**Fermi velocity and density of states near the Fermi level of crystals of space group F-43m that contain tin**

We now look at 10 crystals of space group F-43m that contain tin. Their Fermi velocity and density of states near the Fermi level, as given below, come from PBEsol calculations carried out in FLEUR. We take the crystal structures as relaxed earlier with r2SCAN. Unlike the other columns, the mean atomic mass needs no calculation of the crystal. The formula fixes it.

| crystal | mean Fermi velocity (×10⁵ m/s) | mean atomic mass (u) | DOS within 0.2 eV of the Fermi level (states/eV per atom) |
|---|---|---|---|
| Fe2NiSn | 3.35 | 72 | 0.77 |
| Fe2CoSn | 3.22 | 72 | 0.74 |
| Ni2CuSn | 6.15 | 75 | 0.56 |
| Fe2RuSn | 3.08 | 83 | 0.67 |
| Cu2AgSn | 11.60 | 88 | 0.23 |
| Mg2AuSn | 9.57 | 91 | 0.50 |
| Fe2IrSn | 3.65 | 106 | 0.61 |
| Fe2PtSn | 4.38 | 106 | 0.57 |
| LiCdPtSn | 10.46 | 108 | 0.25 |
| Ag2AuSn | 9.92 | 133 | 0.24 |

There is a general tendency for the density of states near the Fermi level to be lower in crystals whose Fermi velocity is higher. Not every pair follows this. Although Fe2NiSn has a higher Fermi velocity than Fe2RuSn (3.35 ×10⁵ m/s against 3.08 ×10⁵ m/s), its density of states near the Fermi level is higher (0.77 states/eV per atom against 0.67 states/eV per atom). The 5 crystals that contain iron have a mean density of states near the Fermi level of 0.67 states/eV per atom, while the others have a mean of 0.36 states/eV per atom. For the density of states near the Fermi level, the two extremes are Fe2NiSn, at 0.77 states/eV per atom, and Cu2AgSn, at 0.23 states/eV per atom.